The table lists minimum direct gaps for 12 crystals of space group I-4, calculated with HSE06 in VASP. All crystal structures had been relaxed with r2SCAN before these calculations. The column of mean atomic mass needs no calculation, since the formula fixes it.

```
crystal     mean atomic mass (u)  minimum direct gap (eV)
Cu2ZnSnSe4                  78.4                    0.804
Al4As2PN                    37.8                    1.665
TiAlAgTe4                   99.0                    1.794
Al4GaSb5                    78.6                    1.891
CuAuRe2O8                   63.4                    1.893
ScTlAg2S4                   74.2                    1.942
InCu2BS4                    47.6                    2.483
Al4GaAs5                    55.2                    2.565
Al4GaP5                     33.3                    2.805
HfZnCu2S4                   62.4                    2.812
YV2InO8                     36.1                    3.644
Al4GaN5                     24.8                    4.971
```

With 4.971 eV, Al4GaN5 tops the table in minimum direct gap. At the bottom is Cu2ZnSnSe4, with 0.804 eV. Where the mean atomic mass is higher, the minimum direct gap is usually smaller. This does not hold for ScTlAg2S4 and Al4As2PN. Although ScTlAg2S4 has the higher mean atomic mass (74.2 u against 37.8 u), its minimum direct gap of 1.942 eV is larger than the 1.665 eV of Al4As2PN. Mean minimum direct gap: 3.058 eV for the 4 crystals that contain gallium, 2.130 eV for the others.